# Films with (001) faces: computed electron affinity and minimum direct gap

This table lists the electron affinity and minimum direct gap of 6 films with (001) faces. All values were calculated with LDA in VASP 6.6.1. The crystal structures were relaxed beforehand with a different method, HSE06.

```
crystal        crystal structure    film  electron affinity (eV)  minimum direct gap (eV)
RhSbS(001)                 P2_13   6.0 Å                     4.8                      0.3
GeN2(001)                   Pa-3   7.0 Å                     4.2                      1.6
Bi2SO2(001)                 Pnnm   7.6 Å                     3.6                      1.7
TlCl(001)              rock salt   9.5 Å                     3.2                      2.6
Sr5TeSe4(001)               I4/m  12.6 Å                     2.8                      2.0
Ca2PN3(001)                 Cmce  16.8 Å                     1.9                      2.5
```

Compare the electron affinity with the minimum direct gap. On the whole, a larger electron affinity comes with a smaller minimum direct gap. Take TlCl(001) and Sr5TeSe4(001). The electron affinity of TlCl(001) is larger, 3.2 eV against 2.8 eV. But its minimum direct gap is larger, 2.6 eV against 2.0 eV. The largest minimum direct gap belongs to TlCl(001) (2.6 eV). The smallest minimum direct gap belongs to RhSbS(001) (0.3 eV).